# Computed maximum atomic spin moment and maximum gap near the Fermi level of point defects in crystals that contain oxygen

For each of 8 point defects in crystals that contain oxygen, the maximum atomic spin moment and maximum gap near the Fermi level were calculated with mBJ in VASP and entered in the table below. The structures used here come from an earlier relaxation carried out with r2SCAN.

```
crystal,crystal structure,defect,max. spin moment of an atom (μB),max. gap near the Fermi level (eV)
Mg4CdO5,I-4m2,20% N,0.8,0.27
B6O,R-3m,12.5% N,0.5,1.18
Sr2ZrTiO6,I4/m,16.7% N,0.7,1.28
Ti2N2O,Cc,8.33% C,0.4,1.49
RhBO3,R-3c,"Pt-doped, cell of 40 atoms",0.5,1.65
In2O3,R-3c,12.5% Cd,0.2,2.48
Al2O3,R3m,"Cd-doped, cell of 35 atoms",0.4,4.77
MgO,rock salt,"Ni-doped, cell of 54 atoms",1.8,5.35
```

Between maximum atomic spin moment and maximum gap near the Fermi level the table reveals no consistent trend.